For 8 crystals that contain carbon, we calculated the refractive index and band gap with PBEsol, using Quantum ESPRESSO. The results are collected in the table below.

```
crystal  structure  long-wavelength refractive index  band gap (eV)
TiSiC2         R3m                               3.6          1.224
GeSiC2       P-4m2                               2.8          1.384
Cs2PdC2      P-3m1                               2.3          1.635
CdCN2         R-3m                               2.2          2.242
GeSiC2          Cm                               2.8          2.279
CdCO3         R-3c                               1.8          2.752
NaCNO          R3m                               1.5          4.397
CO2       P4_12_12                               1.8          6.545
```

Of all entries, CO2 shows the largest band gap and TiSiC2 the smallest, at 6.545 eV and 1.224 eV respectively. As a rule, though not without exceptions, the crystals with the higher refractive indices show the smaller band gaps.

GeSiC2 (Cm) runs against this trend. Its refractive index is higher than that of Cs2PdC2 (2.8 against 2.3), yet its band gap is larger (2.279 eV against 1.635 eV). Averaged over the 3 crystals that contain oxygen, the band gap is 4.565 eV. For the remaining crystals, the average is 1.753 eV.